The values in the table come from PBEsol calculations in FLEUR MaX-R8.1 and give the densities of states near the Fermi level of 8 crystals of space group P6_3/mmc. We use crystal structures that were relaxed beforehand with r2SCAN. The column for mean atomic mass comes from the formula alone and not from the calculations.

```
crystal,DOS within 0.2 eV of the Fermi level (states/eV per atom),mean atomic mass (u)
InCu2,0.18,81
InAg2,0.25,110
InAu2,0.27,170
Cu3Pd,0.35,74
Mg3Zn,0.35,35
Pd2Si,0.46,80
Ni2Si,0.56,48
Ti2Zn,1.72,54
```

The density of states near the Fermi level ranges from 0.18 states/eV per atom for InCu2 to 1.72 states/eV per atom for Ti2Zn. In most cases, a crystal with a higher mean atomic mass has a lower density of states near the Fermi level.

Compared with InCu2, InAu2 has a higher mean atomic mass, 170 u against 81 u, but a density of states near the Fermi level that is higher, 0.27 states/eV per atom against 0.18 states/eV per atom. The series InCu2 0.18 states/eV per atom, InAg2 0.25 states/eV per atom, InAu2 0.27 states/eV per atom replaces one element by the next one down its group, and the density of states near the Fermi level increases at every step.